Calculated net spin moment per atom and density of states near the Fermi level of films with (110) faces

The table below lists net spin moment per atom and density of states near the Fermi level for 14 films with (110) faces. All values were calculated with PBEsol in FLEUR. All structures had been relaxed with PBE before these calculations.

```
crystal,crystal structure,film,net moment per atom (μB),DOS within 0.2 eV of the Fermi level (states/eV per atom)
Al2CoNi(110),P4/mmm,4.1 Å,0.00,0.80
FeNi(110),P4/mmm,7.1 Å,1.73,1.10
Ni2AuPt(110),–,"8 Å, Au at the surface",0.42,1.48
MnNi(110),CsCl type,6.2 Å,2.21,0.72
NiPt(110),P4/mmm,15.4 Å,0.56,1.58
Fe2Ni(110),I4/mmm,8.8 Å,2.02,1.04
AlFe(110),CsCl type,8.2 Å,0.72,1.00
Ni2CuPt(110),–,"8 Å, Cu at the surface",0.40,1.54
Co2Ni5(110),–,"9 Å, Co at the surface",1.02,1.51
FeRh(110),–,"11 Å, Fe at the surface",2.12,0.87
Fe(110),bcc,16.0 Å,2.31,1.06
YZr2Cu3(110),–,"7 Å, Zr at the surface",0.00,1.46
Co(110),fcc,8.7 Å,1.70,1.16
Al2CoCu(110),P4/mmm,10.2 Å,0.10,0.48
```

Across these crystals, the net spin moment per atom gives little guide to the density of states near the Fermi level.